**Comparing Young's modulus, Debye temperature and elastic constant C12 among crystals of space group I-42m that contain tellurium**

In this example we consider 7 crystals of space group I-42m that contain tellurium. For each of them the Young's modulus, Debye temperature and elastic constant C12 were calculated at the PBEsol level using GPAW, and the results are collected in the following table.

| crystal | Young's modulus (GPa) | elastic Debye temperature (K) | C12 (GPa) |
|---|---|---|---|
| Cs2HgSnTe4 | 19.7 | 111.40 | 10.5 |
| NaAlCd2Te4 | 26.8 | 147.87 | 30.4 |
| In4GeBi2Te | 44.1 | 164.94 | 32.0 |
| LiAlCd2Te4 | 35.9 | 172.51 | 28.1 |
| AlCd2AuTe4 | 45.3 | 173.03 | 41.8 |
| AlCd2AgTe4 | 42.8 | 176.77 | 39.0 |
| AlCd2CuTe4 | 49.8 | 194.59 | 40.6 |

When we compare elastic constant C12 and Young's modulus, we find that the two tend to rise together: a higher elastic constant C12 mostly goes with a higher Young's modulus. The trend does not hold for NaAlCd2Te4 and LiAlCd2Te4. Although the elastic constant C12 of NaAlCd2Te4 is higher (30.4 GPa compared with 28.1 GPa), its Young's modulus of 26.8 GPa is lower than the 35.9 GPa of LiAlCd2Te4. The elastic constant C12 ranges from 10.5 GPa for Cs2HgSnTe4 to 41.8 GPa for AlCd2AuTe4.